# Results for crystals that contain titanium: mean nearest-neighbour distance and band gap

For 14 crystals that contain titanium, the mean nearest-neighbour distance and band gap were calculated with PBEsol, using ABINIT 10.8.3, and are collected in the table below.

| crystal | mean nearest-neighbour distance (Å) | band gap (eV) |
|---|---|---|
| TiO2 (P3_121) | 1.81 | 3.40 |
| Zr2HfTiO8 (C222) | 2.00 | 3.04 |
| TiGeO4 (Pnc2) | 1.87 | 2.49 |
| PbTiO3 (Amm2) | 1.99 | 1.93 |
| PbTiO3 (cubic perovskite) | 2.12 | 1.60 |
| TiSe2 (I-42d) | 2.39 | 1.01 |
| TiAg4Se4 (I-42m) | 2.52 | 0.95 |
| TiPtGe (half-Heusler) | 2.56 | 0.89 |
| ScTiN2 (P4/mmm) | 2.16 | 0.00 |
| TiMo3N4 (P-6m2) | 2.13 | 0.00 |
| TiVSi4 (F222) | 2.48 | 0.00 |
| TiAg (P4/nmm) | 2.82 | 0.00 |
| Ti7IrSi8 (Pm) | 2.47 | 0.00 |
| HfTiC2 (P4/mmm) | 2.23 | 0.00 |

The largest mean nearest-neighbour distance belongs to TiAg, at 2.82 Å. The smallest mean nearest-neighbour distance belongs to TiO2, at 1.81 Å. As a tendency, a larger mean nearest-neighbour distance goes with a smaller band gap. A few crystals may depart from it. The trend does not hold for TiAg4Se4 and ScTiN2. Although TiAg4Se4 has the larger mean nearest-neighbour distance, 2.52 Å compared with 2.16 Å, its band gap of 0.95 eV is larger than that of ScTiN2, 0.00 eV. The comparison of TiPtGe with TiMo3N4 shows the same kind of departure. Although TiPtGe has a larger mean nearest-neighbour distance than TiMo3N4 (2.56 Å versus 2.13 Å), its band gap is larger, 0.89 eV as opposed to 0.00 eV. The mean nearest-neighbour distance of PbTiO3 (cubic perovskite) (2.12 Å) is close to that of TiMo3N4 (2.13 Å). Their band gap, however, differs clearly, at 1.60 eV against 0.00 eV.